**Point defects in crystals that contain gold and their defect formation energy and maximum shift of a host atom**

The table below lists the defect formation energy and maximum shift of a host atom of 14 point defects in crystals that contain gold, all calculated with PET-MAD-S 1.6 in UPET.

| crystal | crystal structure | defect | defect formation energy (eV) | max. shift of a host atom (Å) |
|---|---|---|---|---|
| Cu3Au | Cu3Au type | H interstitial, cell of 33 atoms | 0.2 | 0.02 |
| Ag3Au | P-6m2 | Ag vacancy (next to 9 Ag and 3 Au), cell of 35 atoms | 0.8 | 0.04 |
| In2Ag9Au | P4/mmm | In vacancy, cell of 23 atoms | 1.1 | 0.07 |
| BaAu2 | P6/mmm | Ba vacancy, cell of 35 atoms | 3.8 | 0.08 |
| BaCaAu2Sb2 | P-3m1 | Ca vacancy, cell of 23 atoms | 3.6 | 0.08 |
| MgAu | CsCl type | Au-on-Mg antisite, cell of 32 atoms | 2.1 | 0.09 |
| CuAu6 | R-3m | Au-on-Cu antisite, cell of 28 atoms | 0.1 | 0.11 |
| Au5Sn | R32 | Au vacancy (next to 9 Au and 3 Sn), cell of 23 atoms | 0.2 | 0.11 |
| CdAuSb | half-Heusler | Cd interstitial, cell of 25 atoms | 1.6 | 0.13 |
| ThAu | Cmcm | Au vacancy, +1.5% biaxial strain in the (001) plane, cell of 23 atoms | 2.3 | 0.13 |
| Al4CuAu | Cccm | Au vacancy, cell of 35 atoms | 1.5 | 0.20 |
| CdAuSn2 | P-3m1 | H interstitial, cell of 37 atoms | 0.9 | 0.24 |
| TlAuP2 | R3m | P-on-Tl antisite, cell of 28 atoms | -1.6 | 0.47 |
| Cs4Au6S5 | P31m | S vacancy (3-fold site), cell of 29 atoms | 1.9 | 0.52 |

Between the maximum shift of a host atom and the defect formation energy there is no clear relation in this table. The largest maximum shift of a host atom in the table belongs to the S vacancy in Cs4Au6S5, at 0.52 Å, and the smallest to the H interstitial in Cu3Au, at 0.02 Å.

Each defect is neutral, and its energy is for atoms exchanged with the pure elements.